## Computed density of states near the Fermi level, degree of spin polarisation near the Fermi level and maximum atomic spin moment of crystals of two elements

Calculations with WC in GPAW gave the density of states near the Fermi level, degree of spin polarisation near the Fermi level and maximum atomic spin moment of 9 crystals of two elements, which are listed in the table. All crystal structures came from an earlier relaxation with PBEsol. The mean atomic mass in the table was not a result of the calculations but followed from the formula.

```
crystal,structure,mean atomic mass (u),DOS within 0.2 eV of the Fermi level (states/eV per atom),degree of spin polarisation (%),max. spin moment of an atom (μB)
Fe4N,Pm-3m,47.48,1.1,27,2.877
Fe2P,P-62m,47.55,1.1,39,2.027
Fe3Co,P4/mmm,56.62,0.7,15,2.532
MnCo,CsCl type,56.94,0.9,80,2.667
CoNi,R-3m,58.81,1.1,70,1.631
Fe2As,P4/nmm,62.20,1.0,71,2.113
Co8Pt,I4/mmm,74.06,1.1,63,1.660
CoRh,CsCl type,80.92,1.6,51,1.990
CoAg3,Pmm2,95.64,1.0,71,1.693
```

Fe4N came out with the largest maximum atomic spin moment (2.877 μB), while CoNi had the smallest (1.631 μB). A larger maximum atomic spin moment tended to go with a lower mean atomic mass in this table.

An example that did not follow was CoRh against CoNi. The maximum atomic spin moment was 1.990 μB for CoRh and 1.631 μB for CoNi, yet the mean atomic mass of CoRh (80.92 u) was higher than that of CoNi (58.81 u). Likewise, MnCo had a larger maximum atomic spin moment than Fe2P, 2.667 μB compared with 2.027 μB. Its mean atomic mass, at 56.94 u, was nevertheless higher than the 47.55 u recorded for Fe2P.